### Worked example: elastic constant C33 and Young's modulus of crystals of space group P6_3/mmc

Using MACE at the MACE-MPA-0 level, we computed the elastic constant C33 and Young's modulus of 9 crystals of space group P6_3/mmc. The table collects these results.

\begin{tabular}{lrr}
\hline
crystal & C33 (GPa) & Young's modulus (GPa) \\
\hline
GaRu3 & 421.46 & 195 \\
VMo3N4 & 711.78 & 450 \\
Ga2W & 202.13 & 86 \\
MgCu2Si & 283.01 & 45 \\
Zr2TiN & 185.04 & 92 \\
MgCu2Sn & 155.54 & 57 \\
VHI & 60.48 & 16 \\
Nb2Hg & 325.72 & 113 \\
Ti3AlC2 & 201.45 & 250 \\
\hline
\end{tabular}

The Young's modulus is highest for VMo3N4, at 450 GPa, and lowest for VHI, at 16 GPa. Compare the Young's modulus with the elastic constant C33: where one is higher, the other is usually higher too. A counterexample is found in Zr2TiN and MgCu2Si: 92 GPa against 45 GPa in Young's modulus, so Zr2TiN has the higher Young's modulus, but 185.04 GPa against 283.01 GPa in elastic constant C33, so its elastic constant C33 is lower.